Listed below are the outward shift of the neighbours and maximum shift of a host atom of 9 point defects in crystals that contain germanium. The numbers come from calculations with PBE+D3(BJ) as the method and VASP 6.6.1 as the code.

<table>
<tr><th>crystal</th><th>crystal structure</th><th>defect</th><th>mean outward shift of neighbours (Å)</th><th>max. shift of a host atom (Å)</th></tr>
<tr><td>Be2SiGeAs4</td><td>I-4</td><td>Si-on-Be antisite (site 2 of 2), cell of 40 atoms</td><td>0.130</td><td>0.13</td></tr>
<tr><td>GeSnSe3S</td><td>P3m1</td><td>S-on-Sn antisite, cell of 24 atoms</td><td>−0.082</td><td>0.09</td></tr>
<tr><td>Ge2CO2</td><td>I-4m2</td><td>Ge vacancy, cell of 24 atoms</td><td>0.127</td><td>0.44</td></tr>
<tr><td>GeSn3Se8</td><td>P2/m</td><td>Sn vacancy (site 3 of 3), cell of 23 atoms</td><td>0.187</td><td>1.06</td></tr>
<tr><td>GeSeS</td><td>P3m1</td><td>S-on-Se antisite (site 1 of 2), cell of 24 atoms</td><td>−0.025</td><td>0.03</td></tr>
<tr><td>GeSn2Se6</td><td>C2/m</td><td>Ge-on-Se antisite (next to 1 Ge and 2 Sn), cell of 27 atoms</td><td>0.230</td><td>0.79</td></tr>
<tr><td>GeSnO4</td><td>Cmmm</td><td>O vacancy (next to 1 Ge and 2 Sn), cell of 23 atoms</td><td>−0.096</td><td>0.19</td></tr>
<tr><td>CdGe2SnTe2</td><td>R3m</td><td>Sn-on-Te antisite (next to 3 Cd), cell of 24 atoms</td><td>0.446</td><td>1.97</td></tr>
<tr><td>GeSnSe4</td><td>P-3m1</td><td>Se-on-Ge antisite, cell of 24 atoms</td><td>0.067</td><td>0.07</td></tr>
</table>

Crystals with a larger maximum shift of a host atom tend to have a larger outward shift of the neighbours as well. The O vacancy in GeSnO4 and the Se-on-Ge antisite in GeSnSe4 go against this tendency: the O vacancy in GeSnO4 has the larger maximum shift of a host atom (0.19 Å against 0.07 Å), yet its outward shift of the neighbours is smaller, −0.096 Å against 0.067 Å. The outward shift of the neighbours spans from −0.096 Å for the O vacancy in GeSnO4 to 0.446 Å for the Sn-on-Te antisite in CdGe2SnTe2.